Crystals of space group P6/mmm and their elastic constant C13, transverse speed of sound and Young's modulus

We look at the elastic constant C13, transverse speed of sound and Young's modulus of 8 crystals of space group P6/mmm. The numbers are calculated, not measured. The method is PBEsol, and the program is GPAW.

| crystal | C13 (GPa) | transverse speed of sound (km/s) | Young's modulus (GPa) |
|---|---|---|---|
| Na2Tl | 4 | 1.2 | 19.42 |
| Li2Ag | 18 | 1.9 | 40.61 |
| Li2Zn | 9 | 2.6 | 49.05 |
| LiGa2 | 24 | 2.0 | 53.10 |
| SrAl2 | 32 | 2.9 | 61.17 |
| LiZn2 | 16 | 2.5 | 82.70 |
| LaGa2 | 40 | 2.9 | 130.77 |
| FeB2 | 225 | 4.9 | 369.56 |

The highest elastic constant C13 in the table is that of FeB2. The lowest is that of Na2Tl. The Young's modulus and the elastic constant C13 tend to go together. A higher Young's modulus mostly comes with a higher elastic constant C13. An exception appears with LiZn2 and LiGa2. Of the two, LiZn2 has the higher Young's modulus: 82.70 GPa versus 53.10 GPa. Its elastic constant C13, however, is lower: 16 GPa versus 24 GPa.